**The shear modulus and density of crystals that contain hafnium**

For 6 crystals that contain hafnium, the shear modulus and density were calculated with vdW-DF-C09 using SIESTA and are given below.

| crystal | structure | shear modulus (GPa) | density (g/cm³) |
|---|---|---|---|
| HfSeS | P-3m1 | 29.9 | 7.0 |
| HfO2 | I4_1/amd | 46.2 | 8.4 |
| HfTiPb2O6 | P4/mmm | 97.8 | 9.4 |
| HfNF | half-Heusler | 52.6 | 10.4 |
| HfCd2 | cubic Laves | 53.9 | 11.0 |
| HfPtSi | half-Heusler | 71.4 | 12.0 |

A higher density mostly goes with a higher shear modulus. HfCd2 departs from this trend: its density of 11.0 g/cm³ exceeds the 9.4 g/cm³ of HfTiPb2O6, yet its shear modulus of 53.9 GPa is lower than the 97.8 GPa of HfTiPb2O6. At the extremes of density lie HfPtSi, with 12.0 g/cm³, and HfSeS, with 7.0 g/cm³.